### Results: band gap, formation energy and mean nearest-neighbour distance of crystals of space group I-42m

Calculated values of band gap, formation energy and mean nearest-neighbour distance are given for 15 crystals of space group I-42m. All calculations were carried out in the unnamed code at the r2SCAN level.

```
crystal      band gap (eV)  formation energy (eV/atom)  mean nearest-neighbour distance (Å)
YScAl2O6               3.5                       −3.50                                1.937
Zr3GeO8                4.6                       −3.27                                1.944
Zr2HfSnO8              4.4                       −3.23                                2.036
KLaTi2O6               2.3                       −3.31                                2.089
SrLaTi2O6              0.0                       −3.52                                2.095
Zn2GaAgS4              2.0                       −0.82                                2.328
Li2HgSiSe4             1.6                       −0.84                                2.394
ZnCd3S4                1.7                       −0.86                                2.420
KMg2GaS4               3.4                       −1.38                                2.421
BaNa2SiS4              3.3                       −1.55                                2.423
CdCu2SnSe4             0.0                       −0.45                                2.471
Al4GeSb2Te             1.3                       −0.27                                2.550
Ag2HgSnSe4             0.0                       −0.29                                2.603
MgAg2GeTe4             0.3                       −0.32                                2.688
Na4Zn3HgAs4            0.4                       −0.46                                2.738
```

- The smallest mean nearest-neighbour distance was calculated for YScAl2O6, 1.937 Å, whereas Na4Zn3HgAs4 reaches the largest mean nearest-neighbour distance in the set, 2.738 Å.
- The mean nearest-neighbour distances roughly follow the formation energies, with the larger mean nearest-neighbour distances found mostly among the crystals of higher formation energy.
- A counterexample is Zn2GaAgS4, whose formation energy (−0.82 eV/atom) is higher than that of BaNa2SiS4 (−1.55 eV/atom) but whose mean nearest-neighbour distance (2.328 Å) is smaller than the value for BaNa2SiS4 (2.423 Å).